A table of Poisson's ratio, density and maximum zone-centre phonon frequency without LO shift for crystals of space group Pm

For 9 crystals of space group Pm, the following table gives the Poisson's ratio, density and maximum zone-centre phonon frequency without LO shift as calculated with PET-MAD-S 1.6 in UPET.

\begin{tabular}{lrrr}
\hline
crystal & Poisson's ratio & density (g/cm³) & max. phonon at Γ, no LO shift (cm⁻¹) \\
\hline
Si5C7 & 0.165 & 3.329 & 1077 \\
SiGe3Sn2N8 & 0.305 & 5.292 & 923 \\
TaSbO5 & 0.344 & 6.622 & 884 \\
Al5Ga2InAs6N2 & 0.250 & 4.583 & 658 \\
HfNb3Si2Ge2 & 0.285 & 8.401 & 459 \\
ZrTi3Si3Ge & 0.241 & 5.128 & 428 \\
Pt3IrSi4 & 0.297 & 12.419 & 405 \\
Ga4Sb2AsP & 0.234 & 5.228 & 340 \\
ZnCd3Te4 & 0.342 & 5.671 & 171 \\
\hline
\end{tabular}

If you sort the crystals by density, the Poisson's ratio generally climbs along with it, if not at every single step. Not all crystals follow this pattern. The density is higher for HfNb3Si2Ge2 (8.401 g/cm³) than for SiGe3Sn2N8 (5.292 g/cm³), whereas the Poisson's ratio of HfNb3Si2Ge2 (0.285) is lower than that of SiGe3Sn2N8 (0.305). The Poisson's ratio ranges from 0.165 for Si5C7 up to 0.344 for TaSbO5.

Keep in mind that these calculations say nothing about whether every crystal here can be made, and some are known only on paper.